Crystals of space group F-43m compared by formation energy, density, volume per atom and Young's modulus

The table covers 12 crystals of space group F-43m. Each row gives formation energy, density, volume per atom and Young's modulus as calculated with PBE, using the unnamed code.

| crystal | formation energy (eV/atom) | density (g/cm³) | volume per atom (Å³) | Young's modulus (GPa) |
|---|---|---|---|---|
| MnAlCoSi | −0.43 | 6.262 | 11.20 | 287.72 |
| MnAlNiSi | −0.39 | 6.119 | 11.45 | 226.94 |
| KNaTaAsO6 | −1.94 | 6.003 | 11.45 | 308.49 |
| BaSrHfTiO6 | −3.20 | 6.708 | 13.55 | 243.62 |
| NiCuAgSn | 0.02 | 9.376 | 15.44 | 70.83 |
| LiTi4CuS8 | −1.28 | 3.363 | 18.28 | 77.55 |
| MgTiTlAg | 0.06 | 8.111 | 19.67 | 81.87 |
| MgZrTlAg | −0.04 | 8.376 | 21.20 | 76.30 |
| GdCdHgPt | −0.57 | 12.657 | 21.82 | 44.05 |
| Na2CdGe | −0.10 | 4.320 | 22.20 | 35.25 |
| ZrSiO4 | −3.01 | 2.137 | 23.74 | 56.91 |
| GeSn14C | 0.22 | 5.509 | 32.90 | 47.73 |

Na2CdGe has the lowest Young's modulus, 35.25 GPa, and KNaTaAsO6 the highest, 308.49 GPa. I see a tendency for the Young's modulus to be lower in crystals whose volume per atom is larger. MgTiTlAg and NiCuAgSn go against this: MgTiTlAg has the larger volume per atom (19.67 Å³ against 15.44 Å³), yet its Young's modulus is higher, 81.87 GPa against 70.83 GPa. Of the crystals in the table, 3 contain oxygen. Their mean Young's modulus is 203.01 GPa, against 105.36 GPa for the others.